# Crystals that contain boron: volume per atom, formation energy and density

The table below lists the volume per atom, formation energy and density of 9 crystals that contain boron, all calculated at the PBE level with VASP.

```
crystal	volume per atom (Å³)	formation energy (eV/atom)	density (g/cm³)
CaZn5B2N6 (I4/mmm)	11.518	-0.1098	4.87
AlBC (P-6m2)	9.769	0.1654	2.82
Sc2InB3N6 (Amm2)	10.990	-0.0800	4.04
AlB3As2N2 (Imm2)	16.329	-0.0110	3.02
Nb4BPO2 (P-3m1)	12.798	-1.0695	7.22
Al3B2As3P2 (R3m)	18.666	-0.1881	3.46
Al3In4BN8 (Cm)	12.648	-0.3385	5.44
FeCoW4B4 (C2/m)	10.364	-0.4449	14.31
Sc4AlInBN7 (Cm)	11.201	-1.0387	4.56
```

The formation energy and the density broadly move in opposite directions: where the one is higher, the other is usually lower. Compare Al3In4BN8 with Sc4AlInBN7: the formation energy is higher for Al3In4BN8 (−0.3385 eV/atom, against −1.0387 eV/atom), whereas the density is higher (5.44 g/cm³, against 4.56 g/cm³).